Point defects in crystals that contain potassium, maximum atomic spin moment and maximum gap near the Fermi level

Table of maximum atomic spin moment and maximum gap near the Fermi level for 19 point defects in crystals that contain potassium. The calculations were done in VASP with PBE.

\begin{tabular}{lrrrr}
\hline
crystal & crystal structure & defect & max. spin moment of an atom (μB) & max. gap near the Fermi level (eV) \\
\hline
KBa4Sb3O & Fmmm & La-doped, cell of 36 atoms & 0.04 & 0.70 \\
KNaSb2O6 & R3 & Na vacancy, cell of 39 atoms & 0.06 & 2.59 \\
K4ZnP2 & R-3m & K vacancy (10-fold site), cell of 27 atoms & 0.06 & 0.96 \\
K5Te3 & I4/m & K vacancy (15-fold site), cell of 31 atoms & 0.07 & 0.47 \\
KNaCl2 & R-3m & Na vacancy, cell of 27 atoms & 0.09 & 5.08 \\
KSbO3 & R-3 & Ge-doped, cell of 40 atoms & 0.13 & 2.45 \\
KLaCl4 & R-3m & Cl vacancy (10-fold site), cell of 23 atoms & 0.14 & 3.99 \\
K2PdC2 & P-3m1 & H interstitial, cell of 31 atoms & 0.29 & 0.23 \\
KBe2BO3F2 & R32 & Be vacancy, cell of 35 atoms & 0.31 & 5.57 \\
K2Te & Immm & Bi-doped, +1\% biaxial strain in the (110) plane, cell of 24 atoms & 0.33 & 1.11 \\
K2PtCl4 & P4/mmm & S-doped, cell of 28 atoms & 0.34 & 1.10 \\
KNbO3 & P4mm & N-doped, cell of 40 atoms & 0.42 & 1.22 \\
K4I3Cl & Pm-3m & Se-doped, cell of 32 atoms & 0.49 & 2.88 \\
CsK3Br4 & Im-3m & S-doped, cell of 32 atoms & 0.49 & 2.89 \\
K2PtBr4 & P4/mmm & Pt-on-Br antisite, +2.4\% biaxial strain in the (001) plane, cell of 28 atoms & 0.60 & 0.92 \\
KCrP2S7 & C2 & 14.3\% As & 2.62 & 0.74 \\
Rb2KCrF6 & Fm-3m & Co-doped, cell of 40 atoms & 2.76 & 2.12 \\
KCrS2 & R-3m & S vacancy, cell of 27 atoms & 3.27 & 0.64 \\
K2MnTe2 & Ibam & Ag-doped, cell of 30 atoms & 4.16 & 0.76 \\
\hline
\end{tabular}

Knowing the maximum atomic spin moment here doesn't tell you much about the maximum gap near the Fermi level. The Be vacancy in KBe2BO3F2 comes out with the largest maximum gap near the Fermi level, 5.57 eV. The smallest maximum gap near the Fermi level belongs to the H interstitial in K2PdC2, at 0.23 eV.